Band gap, electron affinity and ionisation energy across films that contain aluminium

For 8 films that contain aluminium the band gap, electron affinity and ionisation energy were computed with RPBE, using SIESTA 5.4.2, and the results are listed below. Before these calculations, the structures had been relaxed with a different method, PBEsol.

| crystal | crystal structure | film | band gap (eV) | electron affinity (eV) | ionisation energy (eV) |
|---|---|---|---|---|---|
| Al5AsP2N2(11-20) | R3m | 5.4 Å | 0.55 | 4.38 | 4.9 |
| Li2AlAuAs2(11-20) | R3m | 8.5 Å | 0.65 | 3.23 | 3.9 |
| AlGaO3(11-20) | R3c | 9.8 Å | 2.35 | 4.53 | 6.9 |
| LiAlO2(001) | P4_12_12 | 4.7 Å | 3.63 | 2.34 | 6.0 |
| AlN(110) | zinc blende | 10.8 Å | 2.65 | 2.78 | 5.4 |
| AlGa2SbAs2(100) | Imm2 | 8.3 Å | 0.82 | 3.74 | 4.6 |
| Al3As2P(100) | I-4m2 | 9.9 Å | 0.80 | 4.37 | 5.2 |
| AlGa3In2As6(10-10) | P31m | 18.4 Å | 0.97 | 3.69 | 4.7 |

At the top end of the band gap column sits LiAlO2(001) with 3.63 eV. At the bottom end sits Al5AsP2N2(11-20) with 0.55 eV. The ionisation energy and the band gap broadly move together here. A higher ionisation energy usually means a larger band gap, though not in every case. An example that does not fit is Al5AsP2N2(11-20) against AlGa2SbAs2(100): 4.9 eV against 4.6 eV in ionisation energy, but 0.55 eV against 0.82 eV in band gap, so the band gap of Al5AsP2N2(11-20) is smaller. Splitting the table helps here: the 5 crystals that contain arsenic average 0.76 eV in band gap, the others 2.88 eV.